We collect here the substitution energy and change in volume per atom of 9 lead-doped crystals that contain scandium. Each value was computed with PET-MAD-S 1.6 using UPET 0.3.1.

| crystal | crystal structure | defect | substitution energy (eV) | change in volume (%) |
|---|---|---|---|---|
| ScAlN2 | R-3m | Pb-doped, +2% biaxial strain in the (0001) plane, cell of 32 atoms | 7.6 | 1.18 |
| Sc3In2N5 | C2/m | Pb-doped, cell of 30 atoms | 6.8 | 2.04 |
| Sc3AlN4 | I4/mmm | Pb-doped, cell of 32 atoms | 4.8 | 3.79 |
| ScAl2GaS6 | R3 | Pb-doped, cell of 30 atoms | 2.4 | 10.94 |
| ScInN2 | Pmm2 | Pb-doped, cell of 24 atoms | 2.1 | 1.66 |
| ScInCu2 | Heusler | Pb-doped, cell of 32 atoms | 0.6 | 0.71 |
| Sc6In2CN | Fm-3m | Pb-doped, cell of 40 atoms | 0.1 | 0.04 |
| MgSc2Ga2 | P4/mbm | Pb-doped, cell of 30 atoms | 0.0 | 0.19 |
| MgSc | CsCl type | Pb-doped, cell of 32 atoms | -1.5 | -0.75 |

The substitution energy ranges from -1.5 eV for Pb-doped MgSc to 7.6 eV for Pb-doped ScAlN2. The data show a tendency for the change in volume per atom and the substitution energy to move together. A crystal with a larger change in volume per atom mostly has a higher substitution energy. A counterexample is found in Pb-doped ScAl2GaS6 and Pb-doped ScAlN2. With 10.94 % against 1.18 %, Pb-doped ScAl2GaS6 has the larger change in volume per atom. With 2.4 eV against 7.6 eV, its substitution energy is still lower than that of Pb-doped ScAlN2. The mean substitution energy is 4.3 eV over the 5 crystals that contain nitrogen. Over all other crystals it is 0.4 eV. The defects are neutral. Their energies refer to atoms exchanged with the pure elements.